Calculated distance to the site's neighbours and change in volume per atom of point defects in crystals that contain silicon

Below are the calculated distance to the site's neighbours and change in volume per atom of 10 point defects in crystals that contain silicon. All values come from rVV10 calculations in the unnamed code.

```json
[
  {"crystal": "CuSiO3", "crystal structure": "Pmma", "defect": "Te-doped, cell of 40 atoms", "mean distance to neighbours (Å)": 2.06, "change in volume (%)": 5.82},
  {"crystal": "NiSi2", "crystal structure": "fluorite", "defect": "Mg-doped, cell of 48 atoms", "mean distance to neighbours (Å)": 2.58, "change in volume (%)": 3.13},
  {"crystal": "SiSe2", "crystal structure": "Ibam", "defect": "Bi-doped, cell of 48 atoms", "mean distance to neighbours (Å)": 2.87, "change in volume (%)": 2.15},
  {"crystal": "MgSiTe3", "crystal structure": "R3m", "defect": "Bi-doped, cell of 35 atoms", "mean distance to neighbours (Å)": 3.13, "change in volume (%)": 1.99},
  {"crystal": "SiSnS4", "crystal structure": "P-4m2", "defect": "As-doped, cell of 24 atoms", "mean distance to neighbours (Å)": 2.42, "change in volume (%)": 1.05},
  {"crystal": "SiS2", "crystal structure": "CdI2 type", "defect": "3.12% Se", "mean distance to neighbours (Å)": 2.46, "change in volume (%)": 0.69},
  {"crystal": "SiTe2", "crystal structure": "CdI2 type", "defect": "11.1% Al", "mean distance to neighbours (Å)": 2.81, "change in volume (%)": -0.15},
  {"crystal": "SiBi4Te7", "crystal structure": "P-3m1", "defect": "25% Pb", "mean distance to neighbours (Å)": 3.25, "change in volume (%)": -1.16},
  {"crystal": "InSiTe3", "crystal structure": "P-31m", "defect": "S-doped, cell of 30 atoms", "mean distance to neighbours (Å)": 2.15, "change in volume (%)": -1.48},
  {"crystal": "YSiTe3", "crystal structure": "P-31m", "defect": "P-doped, cell of 30 atoms", "mean distance to neighbours (Å)": 2.21, "change in volume (%)": -2.46}
]
```

SiBi4Te7 with 25% Pb shows the largest distance to the site's neighbours in the table, 3.25 Å, while Te-doped CuSiO3 shows the smallest, 2.06 Å. The distance to the site's neighbours does not follow the change in volume per atom in any clear way here.